What follows is a table of band gap, volume per atom and formation energy for 14 crystals of space group I4_1/amd, computed with SIESTA at the WC level. The mean atomic mass in the table is not a result of the calculations but follows directly from the chemical formula.

\begin{tabular}{lrrrr}
\hline
crystal & band gap (eV) & volume per atom (Å³) & formation energy (eV/atom) & mean atomic mass (u) \\
\hline
ZrO2 & 3.811 & 14.30 & -3.62 & 41 \\
YVO4 & 2.859 & 13.20 & -3.19 & 34 \\
ScVO4 & 2.555 & 11.63 & -3.13 & 27 \\
CaCrO4 & 2.252 & 13.60 & -2.53 & 26 \\
TiO2 & 2.027 & 11.34 & -3.30 & 27 \\
BaAg2O2 & 1.716 & 18.15 & -1.24 & 77 \\
BaAu2O2 & 1.599 & 18.65 & -1.19 & 113 \\
BaCu2O2 & 1.438 & 16.09 & -1.41 & 59 \\
MgHfN2 & 0.687 & 11.14 & -1.82 & 58 \\
TiAl2 & 0.000 & 15.67 & -0.44 & 34 \\
In2AgGe2 & 0.000 & 22.76 & 0.17 & 97 \\
NbO2 & 0.000 & 11.68 & -2.74 & 42 \\
TaO2 & 0.000 & 11.59 & -2.81 & 71 \\
LiIn2Ge2 & 0.000 & 23.12 & 0.03 & 76 \\
\hline
\end{tabular}

Looking at the volume per atom and the formation energy side by side, the two tend to increase together: a larger volume per atom mostly comes with a higher formation energy. Set against MgHfN2, ZrO2 breaks the pattern: with 14.30 Å³ its volume per atom is larger than the 11.14 Å³ of MgHfN2, but with -3.62 eV/atom its formation energy is lower than the -1.82 eV/atom of MgHfN2.

The volume per atom increases throughout the series BaCu2O2 16.09 Å³, BaAg2O2 18.15 Å³, BaAu2O2 18.65 Å³, in which only one element changes, going down its group. Splitting the table into the 10 crystals that contain oxygen and all others gives mean volumes per atom of 14.02 Å³ and 18.17 Å³, respectively. Of all entries, LiIn2Ge2 has the largest volume per atom, at 23.12 Å³, while MgHfN2 has the smallest volume per atom, at 11.14 Å³.